For 11 crystals that contain indium, the table gives the formation energy and density of states near the Fermi level that VASP 6.6.1 yields at the PBE level. The mean atomic mass does not come from the calculations but follows from the formula.

```
crystal                mean atomic mass (u)  formation energy (eV/atom)  DOS within 0.2 eV of the Fermi level (states/eV per atom)
Ga2InSbN4 (P-42m)                        54                        0.15                                                       0.17
InBBi2 (R3m)                            136                        0.54                                                       0.54
In2CuAg4Pd (Pmm2)                       104                       -0.09                                                       0.33
In2B (Pnnm)                              80                        0.60                                                       0.33
In2SeN (R-3m)                            81                        0.11                                                       0.25
In4CoAu (R-3m)                          119                       -0.09                                                       0.60
AlInCu (half-Heusler)                    68                       -0.03                                                       0.33
La2InNiSb4 (P-4m2)                      117                       -0.64                                                       0.30
In4Se2SCl (Cm)                           86                       -0.41                                                       0.50
LaInSb (I4_1md)                         125                       -0.60                                                       0.44
In3Sn (Cmmm)                            116                        0.01                                                       0.46
```

At 0.60 states/eV per atom, the density of states near the Fermi level of In4CoAu exceeds that of every other crystal here, and at 0.17 states/eV per atom, the density of states near the Fermi level of Ga2InSbN4 falls below all the rest. Crystals with a higher mean atomic mass mostly have a higher density of states near the Fermi level as well. One exception involves La2InNiSb4 and In4Se2SCl. The mean atomic mass of La2InNiSb4 is higher (117 u against 86 u), but its density of states near the Fermi level is lower (0.30 states/eV per atom against 0.50 states/eV per atom). Another exception involves In2SeN and AlInCu. Although the mean atomic mass of In2SeN is higher (81 u against 68 u), the density of states near the Fermi level of In2SeN is lower than that of AlInCu (0.25 states/eV per atom against 0.33 states/eV per atom). The mean density of states near the Fermi level reaches 0.30 states/eV per atom among the 3 crystals that contain antimony and 0.42 states/eV per atom among the rest.